## Films with (001) faces: density of states near the Fermi level and work function

Here are the density of states near the Fermi level and work function for 15 films with (001) faces. All values were calculated with PBE, using CP2K. The relaxation of the structures was done separately, with PBEsol, before these calculations.

| crystal | crystal structure | film | DOS within 0.2 eV of the Fermi level (states/eV per atom) | work function (eV) |
|---|---|---|---|---|
| Zr2HfN3(001) | Immm | 9.6 Å | 0.4 | 2.69 |
| YSe(001) | rock salt | 17.1 Å | 0.5 | 2.79 |
| ScS(001) | rock salt | 15.4 Å | 0.5 | 2.95 |
| Ta6Mo(001) | C2/m | 7.2 Å | 1.0 | 3.82 |
| In2Ni3Bi2(001) | C2/m | 15.4 Å | 0.5 | 3.83 |
| In(001) | – | 11 Å, In at the surface | 0.5 | 3.99 |
| Ga4Ru3(001) | C2/m | 9.6 Å | 0.9 | 4.25 |
| TiSiGe(001) | P2/c | 6.0 Å | 0.7 | 4.55 |
| TiSi2(001) | Cmcm | 8.9 Å | 0.3 | 4.64 |
| Cu(001) | fcc | 10.7 Å | 0.3 | 4.66 |
| Co2P(001) | Pnma | 13.1 Å | 1.2 | 4.69 |
| WMo(001) | Pmmm | 6.7 Å | 0.9 | 4.74 |
| MoP4(001) | C2/c | 8.1 Å | 0.4 | 4.83 |
| NbS2(001) | rutile | 9.9 Å | 0.4 | 4.87 |
| CoP(001) | – | 11 Å, P at the surface | 0.4 | 5.01 |

Knowing the density of states near the Fermi level of one of these crystals doesn't tell you much about its work function. CoP(001) has the largest work function in the table, 5.01 eV, and Zr2HfN3(001) the smallest, 2.69 eV. If you separate the 3 crystals that contain phosphorus from the others, the mean work function comes to 4.84 eV for them and 3.98 eV for the rest.